**Films that contain chlorine: band gap and ionisation energy**

The band gap and ionisation energy of 8 films that contain chlorine were calculated with LDA in CP2K and are gathered in the table that follows. Structural relaxation was done separately, with r2SCAN, prior to the calculations reported here.

| crystal | crystal structure | film | band gap (eV) | ionisation energy (eV) |
|---|---|---|---|---|
| CsCrCl3(100) | C2/m | 12.4 Å | 0.181 | 3.3 |
| Mg2PCl(11-20) | P-6m2 | 9.0 Å | 1.411 | 5.2 |
| CsAgCl2(001) | Cmcm | 5.5 Å | 2.557 | 5.6 |
| Rb2CuBr2Cl2(001) | Cmce | 3.6 Å | 0.864 | 6.0 |
| Si2Ge2Cl(0001) | – | 13 Å, H-capped, Cl at the surface | 0.485 | 6.0 |
| Na3BrCl2(110) | I4/mmm | 8.6 Å | 4.516 | 6.8 |
| Cs2SnCl6(111) | Fm-3m | 11.9 Å | 2.628 | 6.9 |
| CdHClO(11-20) | P6_3mc | 5.5 Å | 2.725 | 7.5 |

Sorting the table by band gap shows the ionisation energy changing in the same direction in most cases, if not in all. Compare Mg2PCl(11-20) with Si2Ge2Cl(0001). The former has the larger band gap, 1.411 eV against 0.485 eV, but its ionisation energy is lower, 5.2 eV against 6.0 eV. No crystal here exceeds Na3BrCl2(110) in band gap, and none falls below CsCrCl3(100), whose value of 0.181 eV compares with 4.516 eV for Na3BrCl2(110).